# Formation energy, effective electron mass and density of crystals that contain zinc: calculated values

The table below lists the formation energy, effective electron mass and density of 18 crystals that contain zinc, as they were calculated with rVV10 in the unnamed code. The mean atomic mass listed in the table followed from the formula alone, not from the calculations.

```
crystal	structure	mean atomic mass (u)	formation energy (eV/atom)	electron mass (mₑ)	density (g/cm³)
ZnH10C10N2Cl4	P2_1/c	14	-0.3636	4.02	1.83
ZnH10C10Br4N2	P2_1/c	20	-0.3181	3.93	2.45
ZnGe2H6	P2_1/c	24	0.1557	0.43	2.92
ZnH10C10I4N2	P2_1/c	27	-0.2605	4.36	2.85
ZnMoO4	C2/c	38	-1.9365	3.54	5.06
MgZn2Sn3O6	P3m1	51	-1.5010	0.65	5.24
ZnSnO2	P4mm	54	-1.2568	0.34	5.16
ZnGeSn2O4	P4/nmm	55	-1.3021	0.46	5.59
ZnGeSn2O4	Pm	55	-1.2937	0.68	5.21
ZnAl2SiAs4	I-42m	56	-0.3318	0.07	4.00
ZnSn3O4	Pmm2	61	-1.3501	0.55	5.49
ZnAlGaSiAs4	I-4	61	-0.2889	0.05	4.37
Zn2Al2Se5	P-3m1	64	-0.6526	0.28	4.58
ZnPbO2	Pmma	76	-1.1809	0.41	6.93
ZnPbS2	P6_3mc	84	-0.6814	0.31	5.63
Zn3SnTeSe3	Pm	85	-0.4651	0.27	5.11
ZnPbSe2	P6_3mc	108	-0.5127	0.25	6.32
ZnPbTe2	P3m1	132	-0.2564	0.29	5.85
```

The values of the effective electron mass spanned the range between ZnAlGaSiAs4, with 0.05 mₑ, and ZnH10C10I4N2, with 4.36 mₑ. The mean atomic mass and the effective electron mass largely ran against each other: a higher mean atomic mass usually came with a smaller effective electron mass. This did not hold for ZnPbS2 and ZnAl2SiAs4. The mean atomic mass of ZnPbS2 was higher (84 u against 56 u), while its effective electron mass was larger (0.31 mₑ against 0.07 mₑ). The 3 crystals that contain carbon had a mean effective electron mass of 4.10 mₑ, the others one of 0.57 mₑ.